This table summarises the effective electron masses of 15 crystals that contain aluminium. The values are not measured but were calculated with PBE+D3(BJ) in SIESTA 5.4.2. These calculations start from structures that had already been relaxed with PBEsol. Of the quantities listed, only the mean atomic mass is independent of the calculations, since it is fixed by the formula.

```
crystal	electron mass (mₑ)	mean atomic mass (u)
Al2CdS4 (spinel)	0.442	42
AlInCu2O4 (P-3m1)	0.503	42
Al2GaIn2As5 (R3m)	0.045	73
Al2GaInS6 (Pm)	0.379	43
Al2GaInO6 (Pm)	0.396	33
Al8Sb4AsP3 (R3m)	0.221	54
Al2GaInSe6 (Pm)	0.208	71
MgAl4CdS8 (F-43m)	0.432	36
Al2GaIn2N5 (R3m)	0.138	42
AlIn2AsP2 (I-4m2)	0.093	66
MgAl2S4 (spinel)	0.387	30
Al8Sb4As3P (R3m)	0.129	60
Al3SbAsP (Cm)	0.332	51
AlGaInAs3 (Fdd2)	0.050	73
Al4Ga4AsP7 (P3m1)	0.318	42
```

The effective electron mass ranges from 0.045 mₑ for Al2GaIn2As5 to 0.503 mₑ for AlInCu2O4. In general, the mean atomic mass decreases as the effective electron mass increases, although the correspondence is not strict. AlInCu2O4 departs from this tendency. Its effective electron mass is larger than that of MgAl2S4 (0.503 mₑ against 0.387 mₑ), yet its mean atomic mass is higher (42 u against 30 u). A regular decrease in the effective electron mass is seen when a single element is replaced by heavier members of its group: Al2GaInO6 0.396 mₑ, Al2GaInS6 0.379 mₑ, Al2GaInSe6 0.208 mₑ. Of the crystals in the table, 7 contain arsenic. Their mean effective electron mass is 0.170 mₑ, while that of the remaining crystals is 0.361 mₑ.